The table below gives the density, mean nearest-neighbour distance and density of states near the Fermi level of 12 crystals of space group Pm-3m, calculated with PBEsol in VASP 6.6.1. The mean atomic mass is simply derived from the formula and is not a calculated result.

| crystal | density (g/cm³) | mean nearest-neighbour distance (Å) | mean atomic mass (u) | DOS within 0.2 eV of the Fermi level (states/eV per atom) |
|---|---|---|---|---|
| Cd3SnTe4 | 7.2 | 3.03 | 120.8 | 0.210 |
| In | 7.0 | 3.01 | 114.8 | 0.531 |
| Hf4BN3 | 13.5 | 2.28 | 95.8 | 0.278 |
| YPd3B | 9.0 | 2.31 | 83.8 | 0.618 |
| Zr3TaC4 | 8.5 | 2.30 | 62.8 | 0.214 |
| Co3SnC | 9.4 | 2.05 | 61.5 | 0.827 |
| CdCo3N | 9.3 | 2.05 | 60.6 | 0.963 |
| Mn3SnC | 8.7 | 2.08 | 59.1 | 0.752 |
| Y3AlP4 | 4.1 | 2.76 | 52.2 | 0.194 |
| Mn3GaC | 7.7 | 2.04 | 49.3 | 0.728 |
| Ti3WC4 | 7.9 | 2.15 | 46.9 | 0.324 |
| Y3TiN4 | 5.9 | 2.35 | 46.3 | 0.205 |

Crystals with a higher density of states near the Fermi level tend, on the whole, to have a smaller mean nearest-neighbour distance. For In and Zr3TaC4 the tendency is reversed. The density of states near the Fermi level is 0.531 states/eV per atom for In and 0.214 states/eV per atom for Zr3TaC4, while the mean nearest-neighbour distance is 3.01 Å and 2.30 Å, so that the mean nearest-neighbour distance of In is larger despite its higher density of states near the Fermi level.